Formation energy and density of states near the Fermi level for a set of crystals of space group Amm2 that contain rhodium

We calculated the formation energy and density of states near the Fermi level for 7 crystals of space group Amm2 that contain rhodium and collected the results in the table below. The method was PBEsol, and the program was GPAW 26.7.0. Unlike the other columns, the mean atomic mass needed no calculation. We worked it out from the formula.

| crystal | formation energy (eV/atom) | mean atomic mass (u) | DOS within 0.2 eV of the Fermi level (states/eV per atom) |
|---|---|---|---|
| Al5Rh | -0.29 | 39.64 | 0.405 |
| Al3NiCuRh | -0.65 | 51.02 | 0.335 |
| Co7Rh | 0.03 | 64.43 | 1.011 |
| Al3NiPtRh | -0.86 | 72.94 | 0.440 |
| RhMo7 | 0.23 | 96.82 | 1.006 |
| RhRu7 | 0.00 | 101.30 | 0.833 |
| TiTaNb2Rh4 | -0.55 | 103.28 | 0.473 |

The density of states near the Fermi level was highest for Co7Rh at 1.011 states/eV per atom and lowest for Al3NiCuRh at 0.335 states/eV per atom. When we sorted the crystals by density of states near the Fermi level, the formation energy mostly rose along with it: where the density of states near the Fermi level was higher, the formation energy was usually higher too. The trend breaks for Co7Rh and RhMo7. Although the density of states near the Fermi level of Co7Rh is higher (1.011 states/eV per atom, compared with 1.006 states/eV per atom for RhMo7), the formation energy of Co7Rh is lower (0.03 eV/atom, compared with 0.23 eV/atom). Among the crystals, 3 contain aluminium. Their mean density of states near the Fermi level was 0.393 states/eV per atom, while the others had a mean density of states near the Fermi level of 0.831 states/eV per atom.